We calculated the band gaps of 12 crystals that contain oxygen with r2SCAN, using VASP, and collected the results in the table below. Structural relaxation had been performed beforehand with PBE. The column for mean atomic mass followed from the composition alone and did not depend on the calculations.

| crystal | structure | band gap (eV) | mean atomic mass (u) |
|---|---|---|---|
| YScSi2O7 | C2/c | 4.9 | 27.46 |
| CaTiSO2 | P4/mmm | 1.2 | 30.40 |
| CsRbNa4B2O6 | Pmm2 | 3.7 | 30.57 |
| Ca2MgZn3O6 | R3 | 2.2 | 33.05 |
| LuScAl2O6 | I-42m | 3.6 | 36.99 |
| NbSb2AsO10 | Amm2 | 1.7 | 40.81 |
| MgCdW2O8 | P2 | 3.5 | 52.70 |
| Na2BiSbO4 | C2 | 1.5 | 55.09 |
| PtRhO4 | Pmmm | 0.0 | 60.33 |
| HfCd4SnO8 | P2/m | 1.3 | 62.49 |
| AlAuO2 | P6_3/mmc | 0.9 | 63.99 |
| Ba2TaBiO6 | P4/mmm | 0.0 | 76.06 |

Crystals with a larger band gap mostly showed a lower mean atomic mass. One deviation concerned MgCdW2O8 and CaTiSO2. Although MgCdW2O8 had the larger band gap, with 3.5 eV against 1.2 eV, its mean atomic mass (52.70 u) was higher than that of CaTiSO2 (30.40 u).